Listed: electron affinity and band gap of 9 sheets that contain tellurium, computed with PBE0@PBE in GPAW 26.7.0. The geometries used here come from an earlier relaxation with PBE+D3(BJ).

```
crystal	form	electron affinity (eV)	band gap (eV)
Bi2TeSe2	parallel, Se over Te	4.362	1.701
Bi2Te2Se	2 layers	4.261	1.208
BiSbTeSe2	single layer	4.167	1.992
Bi2Te3	3 layers	4.090	1.186
TeI	single layer	4.039	2.207
Bi5SbTe9	2 layers	3.981	1.320
As2Te3	3 layers	3.885	1.402
SbAsTe2S	3 layers	3.826	1.187
GaTe	2 layers	3.115	2.425
```

No consistent trend links the electron affinity to the band gap across these crystals. A mean electron affinity of 4.172 eV is found for the 5 crystals that contain bismuth, against 3.716 eV for the rest.